Transverse speed of sound and shear modulus, calculated for crystals that contain zinc

This brief covers 10 crystals that contain zinc. Their transverse speed of sound and shear modulus were calculated with SevenNet-l3i5, run in SevenNet.

| crystal | transverse speed of sound (km/s) | shear modulus (GPa) |
|---|---|---|
| ZnSnO3 (R32) | 2.7 | 49 |
| Mg5Zn2O7 (R-3m) | 4.2 | 80 |
| MgZn3Ge4O12 (C2) | 2.7 | 34 |
| Zn2GaAgS4 (Pmn2_1) | 2.3 | 23 |
| HfZnO3 (R3c) | 3.0 | 72 |
| ZnCdO2 (P3m1) | 2.1 | 26 |
| ZnSiN2 (P3m1) | 4.1 | 80 |
| ZnGa2O4 (spinel) | 3.5 | 71 |
| Zn3CdTe4 (P-43m) | 1.8 | 17 |
| Zn2SiGeP4 (I-4) | 3.0 | 33 |

On the whole, the transverse speed of sound rises with the shear modulus. Compare ZnSnO3 with Zn2SiGeP4: the shear modulus is 49 GPa against 33 GPa, so higher for ZnSnO3, while the transverse speed of sound of ZnSnO3 is lower, 2.7 km/s against 3.0 km/s. The transverse speed of sound of Mg5Zn2O7 is the highest in the table, at 4.2 km/s, and that of Zn3CdTe4 the lowest, at 1.8 km/s.